Using Quantum ESPRESSO with PBE+U, we computed the minimum direct gap and effective electron mass for a set of 7 crystals of three elements, listed in the table that follows. We took structures that had already been relaxed with PBE. Mean atomic masses are included for reference. They come from the formulas, not from the calculations.

| crystal | minimum direct gap (eV) | mean atomic mass (u) | electron mass (mₑ) |
|---|---|---|---|
| La2Ti2O7 (Cmc2_1) | 3.3 | 44.1 | 2.098 |
| TiSiO4 (Cmmm) | 1.4 | 23.3 | 0.878 |
| HfSiO4 (Cmmm) | 1.9 | 45.1 | 0.515 |
| TaSbO5 (P2/m) | 1.2 | 54.7 | 0.351 |
| SiGeO4 (Cmmm) | 2.7 | 27.5 | 0.325 |
| Zn2SiO4 (I4/mmm) | 2.2 | 31.8 | 0.280 |
| SnSiO4 (Cmmm) | 1.8 | 35.1 | 0.256 |

The effective electron mass spans from 0.256 mₑ for SnSiO4 up to 2.098 mₑ for La2Ti2O7. Across this set, knowing the effective electron mass of a crystal says little about its minimum direct gap.